Computed density and mean nearest-neighbour distance, crystals that contain phosphorus

Scope: 12 crystals that contain phosphorus. Quantities: density and mean nearest-neighbour distance. Method: MACE-MPA-0, run in MACE. Unlike the other columns, the mean atomic mass is fixed by the formula alone.

| crystal | density (g/cm³) | mean atomic mass (u) | mean nearest-neighbour distance (Å) |
|---|---|---|---|
| MgSiP2 (Pna2_1) | 2.2 | 29 | 2.3242 |
| BaCo2P2O8 (R-3) | 4.4 | 34 | 1.7429 |
| Al3SbPN (P3m1) | 3.6 | 41 | 2.1867 |
| KMnP (P4/nmm) | 2.7 | 42 | 2.6072 |
| AlGa2InP4 (Cm) | 3.8 | 51 | 2.4026 |
| Ga4AsPN2 (Amm2) | 5.2 | 52 | 2.1318 |
| In2BP3 (P3m1) | 4.3 | 56 | 2.2943 |
| TaP4 (P4/mmm) | 6.0 | 61 | 2.2867 |
| Ga2SbP (R3m) | 4.8 | 73 | 2.4570 |
| FeIrP (Amm2) | 12.1 | 93 | 2.2513 |
| TaWMoAsP2 (Cm) | 11.0 | 100 | 2.4777 |
| BiP (wurtzite) | 6.4 | 120 | 2.7699 |

The mean atomic mass and the density tend to rise together. Where the mean atomic mass is higher, the density is mostly higher. KMnP departs from the tendency relative to BaCo2P2O8: a higher mean atomic mass (42 u against 34 u) with a lower density (2.7 g/cm³ against 4.4 g/cm³). KMnP has the heavier atoms but is the less dense of the two. The reason is the room its atoms take up, with a volume per atom of 25.742 Å³ against 12.809 Å³ for BaCo2P2O8. Density is mean atomic mass over volume per atom, so the larger volume outweighs the higher mass. The density is highest for FeIrP, at 12.1 g/cm³, and lowest for MgSiP2, at 2.2 g/cm³.